## Band gap, electron affinity and mean nearest-neighbour distance across sheets that contain tellurium

The table below lists the band gap, electron affinity and mean nearest-neighbour distance of 15 sheets that contain tellurium, all calculated with PBE+D3(BJ) in GPAW 26.7.0.

| crystal | form | band gap (eV) | electron affinity (eV) | mean nearest-neighbour distance (Å) |
|---|---|---|---|---|
| MoTe2 | parallel, Te over Te | 1.031 | 3.8 | 2.7125 |
| InTe | turned 180°, Te over Te | 1.269 | 3.9 | 2.8147 |
| MoTe4Br | single layer | 1.028 | 4.1 | 2.7716 |
| In6Te2Se3S | single layer | 1.589 | 4.2 | 2.6597 |
| Bi2Sb4Te6Se3 | single layer | 0.762 | 4.3 | 2.9802 |
| GaTeCl | 3 layers | 2.189 | 4.3 | 2.3683 |
| Bi5SbTe8Se | single layer | 0.816 | 4.4 | 3.0496 |
| CrSiTe3 | 2 layers | 0.407 | 4.5 | 2.5197 |
| Bi2Te2S | 3 layers | 0.429 | 4.6 | 3.0063 |
| Bi4Te3Se3 | single layer | 0.947 | 4.6 | 2.9551 |
| Bi2Te2Se | 3 layers | 0.367 | 4.6 | 3.0509 |
| BiSbTeSe2 | parallel, Se over Se | 0.736 | 4.7 | 2.8958 |
| Bi2TeSe2 | 3 layers | 0.630 | 4.8 | 2.9436 |
| MoTeS | 4 layers | 0.000 | 5.0 | 2.5143 |
| Sn4TeSe4S3 | 2 layers | 0.562 | 5.3 | 2.6711 |

The largest electron affinity in the table belongs to Sn4TeSe4S3 (5.3 eV), and the smallest to MoTe2 (3.8 eV). On the whole, crystals with a larger electron affinity have a smaller band gap. The tendency is not without exceptions.

BiSbTeSe2 goes against this: its electron affinity is larger than that of CrSiTe3 (4.7 eV against 4.5 eV), yet its band gap is larger (0.736 eV against 0.407 eV). Likewise for GaTeCl and MoTe2, where GaTeCl has the larger electron affinity of the two at 4.3 eV (against 3.8 eV for MoTe2) but a band gap of 2.189 eV, which is larger than the 1.031 eV found for MoTe2. Taking only the 4 crystals that contain sulfur gives a mean electron affinity of 4.8 eV. The rest of the table gives 4.4 eV.